The table below covers 6 point defects in crystals that contain cadmium. The substitution energy, change in volume per atom and distance to the site's neighbours in it were calculated with PET-MAD-S 1.6, using UPET.

```
crystal      crystal structure                      defect  substitution energy (eV)  change in volume (%)  mean distance to neighbours (Å)
Zn2CdO3                   P3m1  Ga-doped, cell of 36 atoms                    −2.731                −2.411                             1.85
ZnCdSn2O6                   R3  Ta-doped, cell of 40 atoms                    −4.248                −0.074                             2.01
Cd3HgS4                  P-43m  Zn-doped, cell of 32 atoms                    −1.544                −1.860                             2.36
CdCu2GeSe4               I-42m  Sb-doped, cell of 32 atoms                     1.057                 2.119                             2.64
Zn3CdTe2SeS                 Cm  Cl-doped, cell of 32 atoms                     0.366                 1.810                             2.76
Cd7HgTe2Se6               Amm2   I-doped, cell of 32 atoms                     0.346                 2.091                             3.04
```

- A crystal with a larger change in volume per atom here usually also has a higher substitution energy, though it isn't a strict rule.
- Against the trend, Ta-doped ZnCdSn2O6 has a larger change in volume per atom than Ga-doped Zn2CdO3, −0.074 % against −2.411 %, and a substitution energy that is lower, −4.248 eV against −2.731 eV.
- The 3 crystals that contain selenium have a mean substitution energy of 0.590 eV, and the rest have one of −2.841 eV.

The defects are neutral, and their energies are for atoms exchanged with the pure elements.